**Computed density, minimum optical phonon frequency, mean nearest-neighbour distance and maximum zone-centre phonon frequency without LO shift of crystals that contain bismuth**

For 6 crystals that contain bismuth, the density, minimum optical phonon frequency, mean nearest-neighbour distance and maximum zone-centre phonon frequency without LO shift given below were calculated with r2SCAN using the unnamed code.

```
crystal,structure,density (g/cm³),min. optical phonon at Γ (cm⁻¹),mean nearest-neighbour distance (Å),"max. phonon at Γ, no LO shift (cm⁻¹)"
Na2BiSbO4,C2,5.9,68,2.108,600
K2BiSbO4,C2,5.2,64,2.191,608
GdBi2ClO4,P4/mmm,8.2,57,2.398,539
Cs2BiSbO4,C2,5.6,46,2.266,614
Ag2BiSbO4,C2,7.4,22,2.062,629
InBi,wurtzite,7.0,20,2.923,147
```

A higher maximum zone-centre phonon frequency without LO shift tends to go with a smaller mean nearest-neighbour distance in this table. Cs2BiSbO4 and Na2BiSbO4 go against this tendency: Cs2BiSbO4 has the higher maximum zone-centre phonon frequency without LO shift (614 cm⁻¹ against 600 cm⁻¹), yet its mean nearest-neighbour distance, 2.266 Å, is larger than that of Na2BiSbO4, 2.108 Å. The highest maximum zone-centre phonon frequency without LO shift belongs to Ag2BiSbO4, at 629 cm⁻¹. The lowest belongs to InBi, at 147 cm⁻¹.